Table of mean nearest-neighbour distance, band gap and elastic constant C12 for crystals that contain cadmium

Listed here are 9 crystals that contain cadmium with their mean nearest-neighbour distance, band gap and elastic constant C12. These are calculated values, obtained with LDA in SIESTA, not measurements.

```
crystal    structure  mean nearest-neighbour distance (Å)  band gap (eV)  C12 (GPa)
CdCu3S4         P3m1                               2.2408           0.00         85
AlCd2AgS4      I-42m                               2.3486           1.45         68
ZnCdSn2O4     P4/mmm                               2.3638           0.00        102
ZnCd3S4        P-43m                               2.3738           1.37         65
MgCdS2         I-42d                               2.4426           2.25         61
CdSe        P6_3/mmc                               2.6400           0.00         71
Cd2TeSe          R3m                               2.6558           0.18         42
Li2CdGe      Heusler                               2.7025           0.00         50
HgCdTe2       P4/mmm                               2.9825           0.00         64
```

The elastic constant C12 ranges from 42 GPa for Cd2TeSe to 102 GPa for ZnCdSn2O4. As a rule, crystals with a larger mean nearest-neighbour distance have a lower elastic constant C12, though the tendency is not strict.

CdSe and ZnCd3S4 show an exception. The mean nearest-neighbour distance is larger for CdSe (2.6400 Å, against 2.3738 Å for ZnCd3S4), yet the elastic constant C12 of CdSe is higher: 71 GPa against 65 GPa. The mean nearest-neighbour distance hardly differs between ZnCdSn2O4 and ZnCd3S4, at 2.3638 Å and 2.3738 Å. Their elastic constants C12, 102 GPa and 65 GPa, differ clearly. Calculated band gaps at the LDA level are usually below the measured ones.